Using SIESTA 5.4.2 with optB88-vdW, we obtained the volume per atom and density of 13 crystals that contain indium, listed below. The mean atomic mass is set by the formula, not by the calculations.

| crystal | mean atomic mass (u) | volume per atom (Å³) | density (g/cm³) |
|---|---|---|---|
| Ga2In2As3P (R3m) | 78 | 26.34 | 4.9 |
| LiInH2F2 (R3m) | 27 | 11.45 | 3.9 |
| Sc2Al3InN6 (P31m) | 31 | 12.88 | 4.0 |
| CaMgInAgSe4 (I-4) | 75 | 29.73 | 4.2 |
| In2AgAsTe2 (I-4m2) | 111 | 33.19 | 5.6 |
| InCu7O4 (C2/m) | 52 | 14.65 | 5.9 |
| LaIn (CsCl type) | 127 | 31.02 | 6.8 |
| GaInAs2 (P3m1) | 84 | 26.95 | 5.2 |
| LaScIn2O6 (R3) | 51 | 13.80 | 6.1 |
| InAgO (Pma2) | 80 | 19.79 | 6.7 |
| GaInS2 (R3m) | 62 | 25.05 | 4.1 |
| La2In8Ir (P4/mmm) | 126 | 25.99 | 8.1 |
| In4SbP3 (P3m1) | 84 | 29.32 | 4.8 |

The volume per atom and the mean atomic mass broadly rise together: where the volume per atom is larger, the mean atomic mass is mostly higher. CaMgInAgSe4 and La2In8Ir go against this trend: CaMgInAgSe4 has the larger volume per atom of the two (29.73 Å³ against 25.99 Å³), yet its mean atomic mass is lower (75 u against 126 u). On average, the volume per atom is 16.08 Å³ for the 3 crystals that contain oxygen and 25.19 Å³ for the others. Ga2In2As3P and La2In8Ir are close in volume per atom (26.34 Å³, 25.99 Å³) yet far apart in mean atomic mass (78 u, 126 u). In2AgAsTe2 shows the largest volume per atom in the table, at 33.19 Å³, while LiInH2F2 shows the smallest, at 11.45 Å³.